### Calculated values: substitution energy and distance to the site's neighbours of point defects in crystals that contain aluminium

Calculation setup: PET-MAD-S 1.6, code UPET. The table gives substitution energy and distance to the site's neighbours for 13 point defects in crystals that contain aluminium.

| crystal | crystal structure | defect | substitution energy (eV) | mean distance to neighbours (Å) |
|---|---|---|---|---|
| YAl2 | cubic Laves | Si-doped, cell of 24 atoms | 0.2 | 2.7812 |
| Al6CuIrMo | I4mm | Li-doped, cell of 36 atoms | 1.1 | 2.5940 |
| Al3GaP2N2 | P3m1 | Zn-doped, cell of 32 atoms | 0.4 | 2.1166 |
| ScAl2InN4 | R3m | Hg-doped, cell of 32 atoms | 3.5 | 2.3623 |
| Al2Ga2SbP3 | R3m | Te-doped, cell of 32 atoms | −0.5 | 2.6660 |
| Al2Ga4As5N | Pm | Hg-doped, cell of 24 atoms | 1.8 | 2.5382 |
| AlInAs2 | R3m | Ge-doped, cell of 32 atoms | 1.6 | 2.4857 |
| Al3In2As5 | Imm2 | Se-doped, cell of 30 atoms | −0.4 | 2.6584 |
| TiTaAl4 | Amm2 | Sc-doped, cell of 36 atoms | −0.4 | 2.8657 |
| Al2Ga | CdI2 type | Zn-doped, cell of 27 atoms | −0.1 | 2.8221 |
| AlIn2As3 | I-4m2 | Si-doped, cell of 30 atoms | 1.3 | 2.4193 |
| LaAl2Ge2 | P-3m1 | Cd-doped, cell of 30 atoms | 0.1 | 2.6933 |
| Ti2AlNi2Sb | R3m | Y-doped, cell of 24 atoms | 0.3 | 2.8410 |

The largest distance to the site's neighbours in the table belongs to Sc-doped TiTaAl4 (2.8657 Å), the smallest to Zn-doped Al3GaP2N2 (2.1166 Å). Crystals with a higher substitution energy tend to have a smaller distance to the site's neighbours, though not without exceptions. Y-doped Ti2AlNi2Sb goes against this: its substitution energy is higher than that of Se-doped Al3In2As5 (0.3 eV against −0.4 eV), yet its distance to the site's neighbours is larger (2.8410 Å against 2.6584 Å). A further exception is Hg-doped Al2Ga4As5N against Zn-doped Al3GaP2N2. Hg-doped Al2Ga4As5N has 1.8 eV for substitution energy and Zn-doped Al3GaP2N2 has 0.4 eV, so Hg-doped Al2Ga4As5N has the higher substitution energy, while the distance to the site's neighbours of Hg-doped Al2Ga4As5N (2.5382 Å) is larger than that of Zn-doped Al3GaP2N2 (2.1166 Å). Splitting the table, the 3 crystals that contain nitrogen average 2.3390 Å in distance to the site's neighbours, against 2.6827 Å for all others.